The table collects the calculated effective electron mass and volume per atom of 13 crystals that contain aluminium, obtained with r2SCAN as implemented in VASP 6.6.1. Unlike the other quantities, the mean atomic mass was not calculated but derived from the formula.

| crystal | structure | electron mass (mₑ) | volume per atom (Å³) | mean atomic mass (u) |
|---|---|---|---|---|
| NaAlSi2O6 | C2/c | 0.4 | 10.1 | 20.21 |
| Al2ClF5 | I4/mmm | 0.5 | 13.3 | 23.05 |
| Sc5AlN6 | C2/m | 0.3 | 11.0 | 27.98 |
| Al2Ge2O7 | C2/c | 0.4 | 11.5 | 28.29 |
| Zn2Al3GaO8 | R-3m | 0.3 | 9.7 | 29.24 |
| Al5InP4N2 | Pm | 0.3 | 17.5 | 33.47 |
| AlSbO4 | P3_121 | 0.5 | 15.3 | 35.46 |
| Y3AlO6 | R-3 | 2.0 | 13.0 | 38.97 |
| InAlN2 | R-3m | 0.2 | 10.4 | 42.45 |
| Al3Sb2P | Imm2 | 0.4 | 26.2 | 59.24 |
| AlGaInAs3 | Pm | 0.1 | 24.6 | 72.72 |
| AlIn2As2P | I-4m2 | 0.1 | 25.6 | 72.91 |
| Al2Ga2Sb3As | R3m | 0.1 | 27.5 | 79.20 |

In most cases, the mean atomic mass is higher where the volume per atom is larger. The tendency does not hold for Al2ClF5 and InAlN2. With a volume per atom of 13.3 Å³, Al2ClF5 exceeds InAlN2 (10.4 Å³), but its mean atomic mass, 23.05 u, is lower than that of InAlN2, 42.45 u.

The tendency is also broken by Sc5AlN6 and Zn2Al3GaO8. The volume per atom of Sc5AlN6 (11.0 Å³) is larger than that of Zn2Al3GaO8 (9.7 Å³), but the mean atomic mass of Sc5AlN6 (27.98 u) is lower than the 29.24 u reported for Zn2Al3GaO8. The volume per atom is largest for Al2Ga2Sb3As (27.5 Å³) and smallest for Zn2Al3GaO8 (9.7 Å³). The 3 crystals that contain arsenic have a mean volume per atom of 25.9 Å³, compared with 13.8 Å³ for the remaining crystals.

The synthesizability of these crystals is not addressed by calculations of this kind, and some are known only on paper.